For 6 hydrogen interstitials, the defect formation energy, maximum shift of a host atom and maximum gap near the Fermi level were calculated with PBEsol using GPAW, and the results are collected in the table below.

```
crystal   crystal structure                            defect  defect formation energy (eV)  max. shift of a host atom (Å)  max. gap near the Fermi level (eV)
SiGe                     Pm  H interstitial, cell of 33 atoms                          1.35                          0.521                                0.20
Al2AsP                 P3m1  H interstitial, cell of 49 atoms                          1.82                          0.632                                0.96
Si3N4                P6_3/m  H interstitial, cell of 29 atoms                          3.51                          0.249                                3.94
NaInSe2                R-3m  H interstitial, cell of 29 atoms                          1.14                          0.356                                0.99
Al5GaAs6               P3m1  H interstitial, cell of 37 atoms                          1.46                          0.269                                1.15
Ga2HgS4                 I-4  H interstitial, cell of 36 atoms                          1.33                          0.362                                1.59
```

The largest maximum gap near the Fermi level in the table belongs to the H interstitial in Si3N4, at 3.94 eV, while the smallest is that of the H interstitial in SiGe, at 0.20 eV. Crystals with a larger maximum gap near the Fermi level tend to have a smaller maximum shift of a host atom, although the relation is not strict. Compared with the H interstitial in SiGe, the H interstitial in Al2AsP has the larger maximum gap near the Fermi level (0.96 eV against 0.20 eV) and nevertheless the larger maximum shift of a host atom (0.632 Å against 0.521 Å), contrary to the tendency. Each defect is taken to be neutral, and its energy is calculated for the exchange of atoms with the pure elements.